### Worked example on crystals of space group Pc: shear modulus, transverse speed of sound and mean nearest-neighbour distance

The table below listed the shear modulus, transverse speed of sound and mean nearest-neighbour distance of 12 crystals of space group Pc, all calculated with PET-OMat-S in UPET.

| crystal | shear modulus (GPa) | transverse speed of sound (km/s) | mean nearest-neighbour distance (Å) |
|---|---|---|---|
| CsRbBr8 | 2 | 0.8 | 2.759 |
| HfSnS4 | 36 | 2.5 | 2.560 |
| Ta2AsP | 105 | 3.0 | 2.559 |
| CoNi2PdPt | 86 | 2.6 | 2.554 |
| CoNiRhRu | 105 | 3.2 | 2.517 |
| ZnSiSbAs | 33 | 2.6 | 2.472 |
| Li2AlGaSe4 | 19 | 2.2 | 2.460 |
| HfTiS4 | 41 | 2.8 | 2.450 |
| MgAs3P | 27 | 2.6 | 2.428 |
| HfVS4 | 38 | 2.6 | 2.418 |
| Zr2TaNbC2N2 | 148 | 4.1 | 2.232 |
| Fe3CoB4 | 133 | 4.3 | 1.968 |

- The table showed a tendency for the shear modulus to be higher in crystals whose transverse speed of sound was higher.
- For MgAs3P compared with HfSnS4, the tendency was reversed. The transverse speed of sound was 2.6 km/s against 2.5 km/s, while the shear modulus was 27 GPa against 36 GPa, so MgAs3P had the higher transverse speed of sound and still the lower shear modulus.
- For the 3 entries that contain cobalt, the mean transverse speed of sound came to 3.4 km/s, whereas the other entries gave 2.6 km/s.